## Films that contain aluminium compared by ionisation energy, band gap and electron affinity

The following table gives ionisation energy, band gap and electron affinity for each of 12 films that contain aluminium, as calculated at the LDA level in VASP. Before these calculations, all structures were relaxed with r2SCAN.

| crystal | crystal structure | film | ionisation energy (eV) | band gap (eV) | electron affinity (eV) |
|---|---|---|---|---|---|
| TaAlO4(110) | I4_1md | 6.9 Å | 8.23 | 3.263 | 5.0 |
| Al4GeO8(001) | C2/m | 22.7 Å | 6.88 | 2.156 | 4.7 |
| Al3InBAs5(11-20) | R3m | 3.9 Å | 5.52 | 1.467 | 4.1 |
| Al2GaAs3(11-20) | P3m1 | 8.0 Å | 5.43 | 1.069 | 4.4 |
| GaAlAs2(11-20) | P3m1 | 16.0 Å | 5.29 | 1.061 | 4.2 |
| AlGa2As3(010) | Imm2 | 12.1 Å | 5.29 | 0.836 | 4.5 |
| AlGa2Sb2As(11-20) | P3m1 | 8.5 Å | 4.98 | 0.745 | 4.2 |
| Al3BiSbAs(11-20) | P3m1 | 8.6 Å | 4.97 | 0.713 | 4.3 |
| Al2SbP(11-20) | P3m1 | 18.4 Å | 4.81 | 0.661 | 4.1 |
| Al2Ga3InSb6(010) | Cm | 19.7 Å | 4.77 | 0.389 | 4.4 |
| ScAlN2(110) | P4/mmm | 6.4 Å | 3.87 | 1.241 | 2.6 |
| Sc2AlN3(001) | I4/mmm | 6.5 Å | 3.29 | 0.617 | 2.7 |

The highest ionisation energy in the table belongs to TaAlO4(110), at 8.23 eV, and the lowest to Sc2AlN3(001), at 3.29 eV. There is a general tendency for the band gap to be larger in crystals whose ionisation energy is higher. Against this trend, AlGa2Sb2As(11-20) has a higher ionisation energy than ScAlN2(110) (4.98 eV versus 3.87 eV), and still the band gap of AlGa2Sb2As(11-20) is smaller: 0.745 eV against 1.241 eV.